Density and mean nearest-neighbour distance of crystals of space group I-4m2

The table below lists the density and mean nearest-neighbour distance of 15 crystals of space group I-4m2, as calculated with PBE in CP2K 2026.2. Mean atomic masses are fixed by the chemical formula and therefore require no calculation.

```
crystal      mean atomic mass (u)  density (g/cm³)  mean nearest-neighbour distance (Å)
LaYP2O8                     34.81            4.357                                1.707
Si4SnC5                     29.11            4.185                                1.935
KNaPdH4                     24.65            2.445                                1.967
YAl2Ga4SbN8                 40.97            5.125                                1.995
AlGaAsN                     46.41            4.626                                2.120
LiTaNbInN4                  56.46            8.552                                2.200
ZrHf2TiN4                   69.01           10.094                                2.226
CeFeCoGe2                   80.03            7.954                                2.512
Zn4CdSe5                    76.88            5.115                                2.514
PdSi                        67.25            7.008                                2.517
AlGa2SbAs2                  73.01            4.684                                2.540
Al3Sb2P                     59.24            3.665                                2.565
ScGeSbS4                    52.51            3.894                                2.630
CdHg4Se5                   130.96            7.051                                2.713
SnBi2Te2S2                 122.28            6.571                                2.950
```

As a rule, those crystals whose mean nearest-neighbour distance is larger also have a mean atomic mass that is higher. Not every crystal fits. ScGeSbS4 has a larger mean nearest-neighbour distance than CeFeCoGe2 (2.630 Å against 2.512 Å), but a lower mean atomic mass (52.51 u against 80.03 u). At the upper end of the range of mean nearest-neighbour distances stands SnBi2Te2S2 with 2.950 Å, and at the lower end LaYP2O8 with 1.707 Å.